**Crystals that contain titanium: effective hole mass and minimum direct gap**

In this section we compare 8 crystals that contain titanium. With PBE in SIESTA 5.4.2, we calculate their effective hole mass and minimum direct gap, which the table lists. Before these calculations, we relax the crystal structures with r2SCAN.

| crystal | structure | hole mass (mₑ) | minimum direct gap (eV) |
|---|---|---|---|
| Ba2TiPbO6 | P4/mmm | 1.24 | 1.139 |
| Ti3SnPb2O9 | P-3m1 | 0.42 | 1.371 |
| TiGe3O8 | C2/m | 1.44 | 1.836 |
| ZrTiO4 | Pmmm | 2.16 | 1.876 |
| HfTiO4 | Pmmm | 2.14 | 1.880 |
| Sc2TiPbO6 | R32 | 4.71 | 1.913 |
| ZrHf2TiO8 | R3m | 0.73 | 2.070 |
| ZrTiPb2O6 | Fm-3m | 0.46 | 2.508 |

The minimum direct gap ranges from 1.139 eV for Ba2TiPbO6 up to 2.508 eV for ZrTiPb2O6. In this table, the effective hole mass and the minimum direct gap show no clear relation. For the minimum direct gap, we find a mean of 2.151 eV among the 3 crystals that contain zirconium and a mean of 1.628 eV among the others.